Lattice parameter b and mean nearest-neighbour distance of crystals of space group Pm that contain antimony

The following lattice parameter b and mean nearest-neighbour distance values were obtained from SIESTA 5.4.2 calculations with PBEsol. The set comprised 8 crystals of space group Pm that contain antimony. The results said nothing about whether all of these crystals could be made. Several were purely hypothetical.

```
crystal	b (Å)	mean nearest-neighbour distance (Å)
Al2InSbN4	3.32	1.97
CdCoSb2S2	3.75	2.41
Ga2In2SbAs3	4.25	2.55
Al2Ga2Sb3As	4.28	2.57
AlIn5SbAs4P	4.29	2.59
In6SbAsP4	4.28	2.60
SiGe5Sb8	4.06	2.67
GaIn2Sb3	4.54	2.74
```

The largest mean nearest-neighbour distance in the table belonged to GaIn2Sb3, at 2.74 Å, and the smallest to Al2InSbN4, at 1.97 Å. A larger lattice parameter b mostly went together with a larger mean nearest-neighbour distance. The trend did not hold for Al2Ga2Sb3As compared with SiGe5Sb8. Although Al2Ga2Sb3As had the larger lattice parameter b (4.28 Å versus 4.06 Å), its mean nearest-neighbour distance (2.57 Å) was smaller than that of SiGe5Sb8 (2.67 Å).